### Lattice parameter c, Debye temperature and longitudinal speed of sound of crystals of the NiAs type

We ran PBE calculations in VASP on 8 crystals of the NiAs type, and what you see in the table are the resulting lattice parameter c, Debye temperature and longitudinal speed of sound.

```
crystal  c (Å)  elastic Debye temperature (K)  longitudinal speed of sound (km/s)
NaBr      7.54                         185.46                                3.17
PbS       7.33                         209.06                                3.47
CdTe      7.15                         115.93                                2.88
TaAs      7.08                         367.96                                5.04
YN        6.00                         521.98                                6.79
PtSi      5.33                         288.05                                4.69
FeSe      5.02                         301.16                                4.26
AlN       4.88                        1071.03                               10.97
```

So longitudinal speed of sound and Debye temperature tend to rise together, and a higher longitudinal speed of sound generally means a higher Debye temperature. If you compare PtSi with FeSe, it goes against the trend. PtSi has the higher longitudinal speed of sound (4.69 km/s against 4.26 km/s), and still its Debye temperature (288.05 K) is lower than that of FeSe (301.16 K). Among these crystals, AlN has the highest Debye temperature, 1071.03 K, while CdTe has the lowest, 115.93 K.